## Computed gap between filled and empty levels and maximum atomic spin moment across point defects in crystals that contain sulfur

This entry collects 10 point defects in crystals that contain sulfur. For each one, the gap between filled and empty levels and maximum atomic spin moment were calculated with r2SCAN, and the runs were done in VASP.

```json
[
  {"crystal": "BaS", "crystal structure": "rock salt", "defect": "Ba vacancy, cell of 31 atoms", "gap between filled and empty levels (eV)": 0.00, "max. spin moment of an atom (μB)": 0.17},
  {"crystal": "GeS2", "crystal structure": "Fdd2", "defect": "Bi-doped, cell of 36 atoms", "gap between filled and empty levels (eV)": 0.54, "max. spin moment of an atom (μB)": 0.22},
  {"crystal": "ZrPtSe2S2", "crystal structure": "–", "defect": "12.5% I, sheet", "gap between filled and empty levels (eV)": 0.38, "max. spin moment of an atom (μB)": 0.25},
  {"crystal": "Mg2SeS", "crystal structure": "R3m", "defect": "In-doped, cell of 28 atoms", "gap between filled and empty levels (eV)": 0.26, "max. spin moment of an atom (μB)": 0.27},
  {"crystal": "CsLaS2", "crystal structure": "R-3m", "defect": "P-doped, cell of 28 atoms", "gap between filled and empty levels (eV)": 0.61, "max. spin moment of an atom (μB)": 0.32},
  {"crystal": "PbSb2S3O3", "crystal structure": "Cm", "defect": "Ge-doped, cell of 27 atoms", "gap between filled and empty levels (eV)": 0.82, "max. spin moment of an atom (μB)": 0.34},
  {"crystal": "CdS2", "crystal structure": "Pa-3", "defect": "Br-doped, cell of 24 atoms", "gap between filled and empty levels (eV)": 0.55, "max. spin moment of an atom (μB)": 0.45},
  {"crystal": "PbSnS2", "crystal structure": "Amm2", "defect": "S-on-Pb antisite, cell of 24 atoms", "gap between filled and empty levels (eV)": 0.13, "max. spin moment of an atom (μB)": 0.62},
  {"crystal": "HfTiS4", "crystal structure": "Pc", "defect": "S vacancy (site 1 of 4), cell of 23 atoms", "gap between filled and empty levels (eV)": 0.02, "max. spin moment of an atom (μB)": 0.64},
  {"crystal": "CsFeS2", "crystal structure": "Immm", "defect": "N-doped, cell of 32 atoms", "gap between filled and empty levels (eV)": 0.21, "max. spin moment of an atom (μB)": 3.39}
]
```

At 3.39 μB, N-doped CsFeS2 tops the table in maximum atomic spin moment, while the Ba vacancy in BaS sits at the bottom with 0.17 μB. In this table the maximum atomic spin moment and the gap between filled and empty levels show no clear relation to each other.